**Calculated minimum direct gaps across crystals of four elements**

Using r2SCAN in GPAW, we calculated the minimum direct gaps of 8 crystals of four elements, and the results are listed below. For the record, PBEsol was used to relax the crystal structures before these values were calculated. The mean atomic mass is not a calculated result. It follows directly from the formula.

| crystal | structure | mean atomic mass (u) | minimum direct gap (eV) |
|---|---|---|---|
| Zn2HgTeS2 | P3m1 | 87 | 0.3 |
| Ga6SbAs2P3 | Cm | 65 | 0.7 |
| RbGeI2Br | Cm | 98 | 0.9 |
| MgFePbH6 | F-43m | 33 | 1.2 |
| YAgSO | P3m1 | 61 | 1.2 |
| NaLiBi2O6 | R3 | 54 | 1.9 |
| AlGaInN3 | Cc | 42 | 2.2 |
| Mg4SiPbO8 | F-43m | 33 | 2.4 |

On the whole, minimum direct gap and mean atomic mass pull in opposite directions here: where the minimum direct gap is larger, the mean atomic mass is usually lower. Exceptions exist. Take NaLiBi2O6: its minimum direct gap, 1.9 eV, is larger than that of MgFePbH6, 1.2 eV. Yet its mean atomic mass, 54 u, is higher than that of MgFePbH6, 33 u. A mean minimum direct gap of 1.8 eV applies to the 3 crystals that contain oxygen, against 1.1 eV for all other entries. For minimum direct gap, the extremes are Mg4SiPbO8 (2.4 eV), with the largest value, and Zn2HgTeS2 (0.3 eV), with the smallest value.

Whether every one of these crystals can be synthesised is not something these calculations answer, and a few are purely hypothetical.